### Films with (11-20) faces: calculated ionisation energy, electron affinity and band gap

I calculated the ionisation energy, electron affinity and band gap of 8 films with (11-20) faces with r2SCAN+D3(BJ), using GPAW, and collect the results in the table below. I took the crystal structures from earlier relaxations performed with PBE.

| crystal | crystal structure | film | ionisation energy (eV) | electron affinity (eV) | band gap (eV) |
|---|---|---|---|---|---|
| GaAlN2(11-20) | P3m1 | 9.5 Å | 6.06 | 3.3 | 2.721 |
| GaInAsP(11-20) | P3m1 | 4.1 Å | 5.79 | 3.6 | 2.156 |
| GaInAs2(11-20) | P3m1 | 4.2 Å | 5.68 | 3.6 | 2.034 |
| ZnCdTe2(11-20) | R3m | 9.0 Å | 5.57 | 3.6 | 1.949 |
| LiGaSe2(11-20) | R3m | 8.1 Å | 6.04 | 4.3 | 1.708 |
| Ga2S3(11-20) | R-3c | 9.3 Å | 6.64 | 5.6 | 1.020 |
| GaIn2As3(11-20) | P3m1 | 6.4 Å | 5.20 | 4.5 | 0.745 |
| InN(11-20) | wurtzite | 9.0 Å | 5.49 | 4.9 | 0.557 |

The electron affinity and the band gap broadly run against each other in this table. A larger electron affinity usually comes with a smaller band gap. The trend breaks down for Ga2S3(11-20) relative to GaIn2As3(11-20). Its electron affinity is larger, at 5.6 eV against 4.5 eV, but its band gap is larger, at 1.020 eV against 0.745 eV. At 2.721 eV, the band gap of GaAlN2(11-20) is the largest in the table. The smallest band gap, 0.557 eV, belongs to InN(11-20).